The table lists elastic constant C44, minimum optical phonon frequency and Poisson's ratio for 13 crystals that contain magnesium, all calculated with MACE-MPA-0+D3(BJ) in MACE.

```
crystal             C44 (GPa)  min. optical phonon at Γ (cm⁻¹)  Poisson's ratio
MgCu2GeTe4 (I-4)        18.31                            45.57           0.3780
MgZn2CdO4 (R3m)         23.66                            43.11           0.3760
Mg2AlAgSe4 (I-42m)      22.41                            36.46           0.3655
MgZnCdS3 (P3m1)         14.90                            39.43           0.3652
MgZn4O5 (R3m)           35.60                            57.44           0.3612
Mg2Zn3HgS6 (P3m1)       18.05                            26.09           0.3509
MgAl2Se2S2 (R-3m)       16.96                            45.04           0.2940
MgHfO3 (R32)            79.08                           137.12           0.2877
MgZnSi2O6 (R3)          66.59                           150.48           0.2839
MgSiO3 (R-3c)           41.57                           133.48           0.2722
MgGeO3 (R32)            98.02                           206.94           0.2605
Mg2SiGeO6 (R3)          94.74                           236.68           0.2477
Mg4SiGeO8 (F-43m)      116.07                           197.14           0.2352
```

A tendency showed between minimum optical phonon frequency and Poisson's ratio: as one rose, the other mostly fell. Against this tendency, MgCu2GeTe4 had a higher minimum optical phonon frequency than Mg2Zn3HgS6 (45.57 cm⁻¹ and 26.09 cm⁻¹) but a higher Poisson's ratio (0.3780 and 0.3509). The minimum optical phonon frequency was almost equal for MgCu2GeTe4 and MgAl2Se2S2, at 45.57 cm⁻¹ and 45.04 cm⁻¹, while the Poisson's ratio differed clearly, at 0.3780 and 0.2940. Of the crystals listed, MgCu2GeTe4 had the highest Poisson's ratio, 0.3780, and Mg4SiGeO8 the lowest Poisson's ratio, 0.2352.